Elastic constant C44, formation energy and bulk modulus of crystals that contain gallium from calculation

This table holds calculated values, not measured ones: the elastic constant C44, formation energy and bulk modulus of 20 crystals that contain gallium, obtained with SevenNet-0+D3(BJ) in SevenNet. The mean atomic mass is given by the formula and does not depend on the calculations.

```
crystal      structure  C44 (GPa)  formation energy (eV/atom)  bulk modulus (GPa)  mean atomic mass (u)
ScAl2GaN4        P-42m     104.70                      -1.303               183.0                    28
ScAl2GaO6           R3      98.86                      -2.938               208.7                    26
GaAlN2            P3m1      92.37                      -1.083               194.8                    31
MgGa4CdO8        F-43m      83.97                      -1.977               169.8                    39
GaInO3             R-3      58.20                      -1.788               177.2                    47
Al2GaInS6           R3      29.41                      -0.890                88.7                    43
GaAlAs2            R3m      26.89                      -0.379                69.6                    62
AlGa4As4P          R3m      25.73                      -0.354                69.3                    64
GaInAs2            R3m      15.29                      -0.220                55.3                    84
GaInS2           P-6m2      10.01                      -0.641                37.0                    62
Ga3InSe4          P3m1       8.23                      -0.544                30.9                    80
GaInSe2          P-6m2       8.10                      -0.525                32.3                    86
Ga7InSe7S         P3m1       7.98                      -0.579                32.1                    74
Ga4Te2SeS         P3m1       7.48                      -0.440                25.5                    81
Ga6In2Se5S3       P3m1       7.00                      -0.587                30.8                    71
Ga4TeSeS2          R3m       6.92                      -0.544                21.1                    69
Ga2In2Se3S        P3m1       6.92                      -0.536                31.6                    80
Ga2SeS           P-6m2       5.75                      -0.644                27.1                    63
GaInTeSe           R3m       5.05                      -0.358                26.8                    98
Ga2Tl2TeSe3       P3m1       2.99                      -0.274                25.9                   114
```

I find the highest bulk modulus for ScAl2GaO6, 208.7 GPa, and the lowest for Ga4TeSeS2, 21.1 GPa. As a tendency, the bulk modulus and the elastic constant C44 rise together in this table. Ga2SeS and Ga4Te2SeS go against this: with 27.1 GPa against 25.5 GPa, Ga2SeS has the higher bulk modulus, while its elastic constant C44 (5.75 GPa) is lower than that of Ga4Te2SeS (7.48 GPa). Averaged over the 3 crystals that contain oxygen, the bulk modulus is 185.2 GPa, compared with 57.8 GPa for the remaining crystals.